## Point defects in crystals that contain zinc: distance to the site's neighbours and change in volume per atom

For 13 point defects in crystals that contain zinc, the distance to the site's neighbours and change in volume per atom were calculated with PET-OMat-S using UPET. The results are given below.

| crystal | crystal structure | defect | mean distance to neighbours (Å) | change in volume (%) |
|---|---|---|---|---|
| HgZnTe2 | P-4m2 | 25% In | 2.879 | 4.392 |
| MgZnSi2O6 | R3 | 25% V | 1.943 | 3.842 |
| ZnS | wurtzite | 12.5% Cr | 2.377 | 0.485 |
| InGaZnO4 | R3m | As-doped, cell of 28 atoms | 2.237 | 0.322 |
| ZnAg2GeSe4 | I-4 | Cl-doped, cell of 32 atoms | 2.736 | 0.860 |
| Mg2Zn3O5 | Cm | 25% Au | 2.314 | 3.258 |
| MgZn2Te3 | P3m1 | 16.7% P | 2.537 | −5.615 |
| ZnHg2Te3 | C2 | In-doped, cell of 24 atoms | 2.852 | −1.728 |
| MgZn2CdO4 | Pm | 6.25% N | 2.071 | 0.304 |
| Zn2SeS | P3m1 | 16.7% Al | 2.531 | 2.374 |
| ZnSiP2 | I-42d | B-doped, cell of 32 atoms | 2.030 | −2.524 |
| Li2ZnCdP2 | P-4m2 | 12.5% Pb | 2.737 | 8.532 |
| SrZn2P2 | P-3m1 | Ge-doped, cell of 30 atoms | 2.526 | 0.947 |

The largest change in volume per atom in the table belongs to Li2ZnCdP2 with 12.5% Pb, at 8.532 %. The smallest change in volume per atom belongs to MgZn2Te3 with 16.7% P, at −5.615 %. Within this set, the distance to the site's neighbours does not follow the change in volume per atom in any clear way.